For 8 crystals that contain oxygen, the band gaps were computed with G0W0@PBEsol. The program used was VASP 6.6.1. The table summarises the results. The geometry of each crystal was fixed in advance by a relaxation with PBEsol. The column of mean atomic masses requires no calculation of this kind, since it is determined by the formula alone.

| crystal | structure | band gap (eV) | mean atomic mass (u) |
|---|---|---|---|
| AlPO4 | I-4 | 9.02 | 20.33 |
| TiO2 | P4_2/mnm | 3.26 | 26.62 |
| MgZnO2 | R-3m | 4.56 | 30.42 |
| NbGaO4 | P-4m2 | 3.69 | 37.77 |
| Zn3CdO4 | P3m1 | 0.95 | 46.57 |
| YTaO4 | P2/c | 5.82 | 55.64 |
| Ba2ZrSnO6 | P4/mmm | 5.17 | 58.06 |
| HfO2 | fluorite | 5.36 | 70.16 |

Knowing the band gap of a crystal in this table does not allow a reliable guess at its mean atomic mass. Among these crystals, the band gap is largest for AlPO4 and smallest for Zn3CdO4, with values of 9.02 eV and 0.95 eV respectively.